For 16 crystals of space group Cm that contain selenium I calculated the band gap, density, formation energy and mean nearest-neighbour distance with PBEsol, running the calculations in GPAW. The results are in the table that follows.

| crystal | band gap (eV) | density (g/cm³) | formation energy (eV/atom) | mean nearest-neighbour distance (Å) |
|---|---|---|---|---|
| CuAgSnSe3 | 0.0 | 5.9 | -0.2258 | 2.448 |
| Ge2Sb2Te4Se | 0.0 | 6.2 | -0.0847 | 2.795 |
| Li2Ga2Se3S | 0.0 | 3.9 | -0.7817 | 2.362 |
| Ge8TeSe2S5 | 0.2 | 5.0 | -0.2335 | 2.530 |
| Ge2BiSbSe5 | 0.2 | 6.2 | -0.2442 | 2.673 |
| MnIn2AgSeS3 | 0.0 | 4.8 | -0.3770 | 2.423 |
| KLiAg6Se4 | 0.0 | 6.2 | -0.3261 | 2.677 |
| GaTlTeSe | 0.0 | 7.0 | -0.2807 | 2.641 |
| Cd2Pb3TeSe4 | 0.2 | 8.0 | -0.4475 | 2.854 |
| MgZnCd2Se4 | 1.0 | 5.0 | -0.7373 | 2.522 |
| Ge4Se3S5 | 0.0 | 4.7 | -0.2278 | 2.444 |
| Sn2SeS | 0.5 | 5.9 | -0.4704 | 2.673 |
| Mg5HgSe5S | 1.6 | 4.0 | -1.0789 | 2.540 |
| Hg2SeS | 0.0 | 7.8 | -0.2194 | 2.583 |
| Mo4TeSe7 | 0.0 | 6.7 | -0.5619 | 2.537 |
| Na4SeS5 | 1.0 | 2.6 | -0.6965 | 2.469 |

As a tendency, the mean nearest-neighbour distance and the density rise together in this table. Compare Mg5HgSe5S with CuAgSnSe3. Although Mg5HgSe5S has the larger mean nearest-neighbour distance, 2.540 Å against 2.448 Å, its density of 4.0 g/cm³ is lower than that of CuAgSnSe3, 5.9 g/cm³. In mean nearest-neighbour distance, Mg5HgSe5S and Mo4TeSe7 are nearly twins (2.540 Å and 2.537 Å). In density they are not, with 4.0 g/cm³ for Mg5HgSe5S and 6.7 g/cm³ for Mo4TeSe7.

Keep in mind that some of these crystals exist only on paper, and that these calculations do not show whether all of them can be made.